**Shear modulus, mean nearest-neighbour distance and transverse speed of sound for a set of crystals that contain arsenic**

For this exercise I calculated the shear modulus, mean nearest-neighbour distance and transverse speed of sound of 8 crystals that contain arsenic with r2SCAN+SOC, running the unnamed code, and collected the results in the table below. The mean atomic mass column is taken from the formula, not from the calculations.

```
crystal    structure  mean atomic mass (u)  shear modulus (GPa)  mean nearest-neighbour distance (Å)  transverse speed of sound (km/s)
Sr3BiAs        Pm-3m                 109.4                 20.8                                3.173                               2.1
In4SbAsP2        R3m                  89.7                 28.0                                2.606                               2.3
GaInBiAs         R3m                 117.1                 23.9                                2.582                               1.9
GaInSbAs         R3m                  95.3                 31.2                                2.554                               2.4
Ga7Sb3As4         R3                  82.4                 41.2                                2.499                               2.8
Ga3In2As5         C2                  81.3                 38.7                                2.493                               2.7
Al4SbAsP2        R3m                  45.8                 43.8                                2.423                               3.7
Ga4SbAsP2        R3m                  67.2                 45.6                                2.411                               3.1
```

Of all entries, Ga4SbAsP2 has the highest shear modulus, at 45.6 GPa, and Sr3BiAs the lowest, at 20.8 GPa. Crystals with a higher shear modulus mostly have a higher transverse speed of sound as well.

Compare GaInBiAs with Sr3BiAs: with shear modulus values of 23.9 GPa and 20.8 GPa, the shear modulus of GaInBiAs is higher. Its transverse speed of sound, however, is lower, at 1.9 km/s against 2.1 km/s. The series Al4SbAsP2 43.8 GPa, Ga4SbAsP2 45.6 GPa, In4SbAsP2 28.0 GPa replaces one element by the next ones down its group. The shear modulus does not rise or fall consistently along it. Among the 5 crystals that contain antimony, the shear modulus averages 38.0 GPa. The remaining crystals average 27.8 GPa.